Listed below are 13 crystals that contain titanium together with their minimum direct gaps, as calculated with HSE03 in VASP. These calculations start from structures previously relaxed with PBEsol. The mean atomic mass is included for reference. It comes from the formula, not from the calculations.

\begin{tabular}{lrrr}
\hline
crystal & structure & mean atomic mass (u) & minimum direct gap (eV) \\
\hline
MgTiB2O6 & R-3 & 18.98 & 4.43 \\
TiO2 & P4\_2/mnm & 26.62 & 3.10 \\
KScTi2O6 & P4/mmm & 27.58 & 3.24 \\
KScTi2O6 & I-42m & 27.58 & 3.23 \\
SrCaTi2O6 & Fm-3m & 31.94 & 3.06 \\
ZrTiO4 & I-4m2 & 33.85 & 3.81 \\
BaCaTi2O6 & Fm-3m & 36.91 & 2.99 \\
Zr3TiO8 & Pmm2 & 37.46 & 4.15 \\
Sr2ZrTiO6 & P4mm & 41.03 & 3.63 \\
Ti2GaTlS6 & Pmm2 & 56.22 & 1.16 \\
TiPdSi & half-Heusler & 60.79 & 1.93 \\
Zr3TiSe8 & Pmm2 & 79.44 & 1.08 \\
TiZnGaIr & F-43m & 93.80 & 1.00 \\
\hline
\end{tabular}

Crystals with a higher mean atomic mass mostly show a smaller minimum direct gap, even if a few do not follow this pattern. One exception is Zr3TiO8: its mean atomic mass of 37.46 u is higher than that of TiO2 (26.62 u), but its minimum direct gap, 4.15 eV, is larger than the 3.10 eV of TiO2. For the 9 crystals that contain oxygen, the minimum direct gap averages 3.52 eV. The other crystals in the table average 1.29 eV. Of the crystals in the table, MgTiB2O6 has the largest minimum direct gap, at 4.43 eV, and TiZnGaIr the smallest, at 1.00 eV.